Computed density and volume per atom across crystals of three elements

Here we compare density and volume per atom for 12 crystals of three elements. The values come from calculations with PBE, run in VASP. Mean atomic mass needs no calculation. The formula alone gives it.

\begin{tabular}{lrrr}
\hline
crystal & density (g/cm³) & volume per atom (Å³) & mean atomic mass (u) \\
\hline
SiB4N (P-6m2) & 2.65 & 8.91 & 14.2 \\
MgMoH4 (P4/mmm) & 4.49 & 7.66 & 20.7 \\
AlBP2 (I-42d) & 2.62 & 15.81 & 24.9 \\
NbAl2F3 (P-6m2) & 3.63 & 15.54 & 34.0 \\
KScS2 (P4/mmm) & 2.72 & 22.59 & 37.0 \\
Al4Fe3Co (I4/mmm) & 5.87 & 11.83 & 41.8 \\
CdSeS3 (cubic perovskite) & 4.25 & 22.50 & 57.5 \\
Sc2As3Se3 (Cmmm) & 4.24 & 27.00 & 68.9 \\
RbLa2Cl2 (P-3m1) & 3.26 & 44.18 & 86.8 \\
ZrTiTe (P4/nmm) & 5.99 & 24.63 & 88.9 \\
TiSb2Se2 (P4/mmm) & 3.23 & 46.18 & 89.9 \\
Ge3SnTe4 (P4/mmm) & 6.13 & 28.66 & 105.9 \\
\hline
\end{tabular}

Compare the two ends. TiSb2Se2 shows the largest volume per atom, 46.18 Å³. MgMoH4 shows the smallest volume per atom, 7.66 Å³. There is a tendency here. Crystals with a larger volume per atom mostly show a higher mean atomic mass too. One exception is AlBP2 compared with Al4Fe3Co. The volume per atom of AlBP2 is larger (15.81 Å³ against 11.83 Å³). Its mean atomic mass, 24.9 u, is still lower than the 41.8 u of Al4Fe3Co.